# Calculated densities of states near the Fermi level of crystals that contain tellurium

For 18 crystals that contain tellurium, we calculated the densities of states near the Fermi level with LDA in GPAW 26.7.0, and the results are collected in the table below. For the geometries, we relied on an earlier relaxation with PBEsol. Only the mean atomic mass is derived from the formula, not from the calculations.

| crystal | mean atomic mass (u) | DOS within 0.2 eV of the Fermi level (states/eV per atom) |
|---|---|---|
| Ag2Pb2TeC (P-6m2) | 128.3 | 0.292 |
| AgInTe2 (P3m1) | 119.5 | 0.180 |
| AuBiTe2 (P3m1) | 165.3 | 0.296 |
| LiFeAgTe2 (C2/m) | 85.2 | 1.050 |
| CrAgTeSe (R3m) | 91.6 | 0.444 |
| MnCr3Te4 (P2/m) | 90.2 | 0.740 |
| NbTeO (Cmmm) | 78.8 | 0.692 |
| NbSbTe4 (Cmmm) | 120.8 | 0.471 |
| RhTe (NiAs type) | 115.3 | 0.625 |
| ZnCd2TeSe2 (Immm) | 96.0 | 0.272 |
| Cd2TeSe (R-3m) | 107.8 | 0.343 |
| ScTe (NiAs type) | 86.3 | 0.791 |
| Sc3Te3N (P-62m) | 76.0 | 0.120 |
| Co3Sn2Te2 (R-3m) | 95.6 | 0.791 |
| Al4TeSeS2 (Fmm2) | 47.3 | 0.098 |
| NiTe2 (CdI2 type) | 104.6 | 0.533 |
| NaAsTe2 (P4/mbm) | 88.3 | 0.750 |
| GaAuTe2 (I4/mcm) | 130.5 | 0.581 |

Comparing the density of states near the Fermi level with the mean atomic mass across the table reveals no clear trend. The 4 crystals that contain selenium have a mean density of states near the Fermi level of 0.289 states/eV per atom, compared with 0.565 states/eV per atom for the rest.